This table holds the formation energy, shear modulus and elastic constant C44 that I calculated for 10 crystals of space group P-6m2. The calculations were done with PET-OMat-S+D3(BJ) in UPET 0.3.1.

```
crystal    formation energy (eV/atom)  shear modulus (GPa)  C44 (GPa)
WMoTe2S2                       -0.480                 38.9         21
WMo3Se2S6                      -0.891                 37.6         15
Sr3Se2S                        -2.117                 27.4         30
CsZnAs                         -0.392                 19.1         12
CsZnSb                         -0.317                 17.7         11
GaInSeS                        -0.550                 16.2          9
AlInTe2                        -0.274                 14.8         11
GaTlSeS                        -0.353                 14.3          7
In2TeSe                        -0.371                 12.0          8
La2Se2S                        -1.808                 11.2          6
```

- The largest value of elastic constant C44 in this set, 30 GPa, is that of Sr3Se2S. The smallest, 6 GPa, is that of La2Se2S.
- On the whole, a higher shear modulus goes with a higher elastic constant C44 in this table.
- WMoTe2S2 and Sr3Se2S are an exception. WMoTe2S2 has the higher shear modulus (38.9 GPa against 27.4 GPa). Yet its elastic constant C44 is lower, at 21 GPa against 30 GPa.